The table lists the change in volume per atom, substitution energy and distance to the site's neighbours of 7 yttrium-doped crystals that contain oxygen, calculated with MACE-MPA-0 in MACE.

\begin{tabular}{lrrrrr}
\hline
crystal & crystal structure & defect & change in volume (\%) & substitution energy (eV) & mean distance to neighbours (Å) \\
\hline
CaCuO2 & P4/mmm & Y-doped, cell of 32 atoms & 0.4 & -2.0 & 2.44 \\
LaMg2TaO6 & R-3 & Y-doped, cell of 40 atoms & -1.3 & -0.3 & 2.32 \\
MgZn2O3 & P3m1 & Y-doped, +0.75\% biaxial strain in the (0001) plane, cell of 24 atoms & 2.5 & -0.3 & 2.14 \\
ZrO2 & Pca2\_1 & Y-doped, cell of 24 atoms & 3.0 & 1.2 & 2.32 \\
ZrHfO4 & I4\_1/a & Y-doped, cell of 24 atoms & 4.9 & 1.2 & 2.30 \\
Zr3HfO8 & Amm2 & Y-doped, cell of 24 atoms & 2.9 & 1.3 & 2.28 \\
Hf2SiSnO8 & I-4m2 & Y-doped, cell of 24 atoms & 4.0 & 2.1 & 2.20 \\
\hline
\end{tabular}

The substitution energy is highest for Y-doped Hf2SiSnO8, at 2.1 eV, and lowest for Y-doped CaCuO2, at −2.0 eV. On the whole, the substitution energy tends to be higher where the change in volume per atom is larger. Y-doped ZrHfO4 does not follow this pattern: its change in volume per atom is larger than that of Y-doped Zr3HfO8 (4.9 % against 2.9 %), yet its substitution energy is lower (1.2 eV against 1.3 eV).

These are neutral defects, with energies calculated for atoms exchanged with the pure elements.